Below are the volume per atom, density and formation energy of 11 crystals of four elements. All values were calculated at the LDA level with CP2K 2026.2.

| crystal | volume per atom (Å³) | density (g/cm³) | formation energy (eV/atom) |
|---|---|---|---|
| InBSbAs (R3m) | 20.4 | 6.56 | 0.150 |
| Cu6I3Br2F (P31m) | 22.2 | 5.87 | −0.426 |
| Al2Ga2As3P (R3m) | 21.7 | 4.30 | −0.443 |
| Al7SbAs5P (R3m) | 22.8 | 3.73 | −0.450 |
| Mg2ZnCd2Te5 (R3m) | 32.1 | 5.06 | −0.546 |
| AlGa4In3N8 (Pm) | 12.5 | 6.31 | −0.637 |
| AlGaCu2S4 (I-4) | 17.7 | 4.12 | −0.858 |
| ScAlBN3 (P3m1) | 9.9 | 3.51 | −1.310 |
| Ti2Al3N3O4 (I-4m2) | 10.4 | 3.74 | −1.712 |
| AlInCu2O4 (C2/m) | 11.5 | 5.98 | −1.754 |
| ScFeBi2O6 (R3) | 12.6 | 8.07 | −1.958 |

As a rule, though not without exceptions, a larger volume per atom goes together with a higher formation energy in this table. Compare Mg2ZnCd2Te5 with InBSbAs. The volume per atom is 32.1 Å³ for Mg2ZnCd2Te5 and 20.4 Å³ for InBSbAs, so it is larger for Mg2ZnCd2Te5, yet the formation energy of Mg2ZnCd2Te5, −0.546 eV/atom, is lower than the 0.150 eV/atom of InBSbAs. The highest formation energy in the table belongs to InBSbAs (0.150 eV/atom), and the lowest to ScFeBi2O6 (−1.958 eV/atom).